# Table of band gap and electron affinity, sheets that contain oxygen

This entry records calculated band gap and electron affinity for 15 sheets that contain oxygen. All values were obtained with HSE06@PBE as implemented in GPAW. Structural relaxation was carried out separately, with rev-vdW-DF2, before the present calculations.

| crystal | form | band gap (eV) | electron affinity (eV) |
|---|---|---|---|
| WBr2O2 | single layer | 1.87 | 5.66 |
| MgSnO2 | 2 layers | 2.01 | 3.43 |
| Sn2PbO3 | 2 layers | 2.12 | 2.87 |
| PdSeO3 | 2 layers | 2.53 | 3.77 |
| MoO3 | single layer | 3.23 | 6.33 |
| WCl2O2 | 2 layers | 3.29 | 5.67 |
| SnPbO2 | single layer | 3.40 | 1.93 |
| HfSnO3 | 2 layers | 3.45 | 2.10 |
| CdH2O2 | 2 layers | 3.58 | 2.08 |
| MoSnO5 | single layer | 4.28 | 5.23 |
| PbSeO3 | 2 layers | 4.41 | 2.34 |
| LiH2NO3 | single layer | 4.46 | 3.03 |
| CdMoTeO6 | single layer | 4.61 | 4.33 |
| As3H5O10 | 2 layers | 5.11 | 3.74 |
| SnSO4 | single layer | 5.61 | 3.37 |

SnSO4 shows the largest band gap, 5.61 eV, whereas WBr2O2 shows the smallest, 1.87 eV. The band gap and the electron affinity do not appear to be related in any clear way here.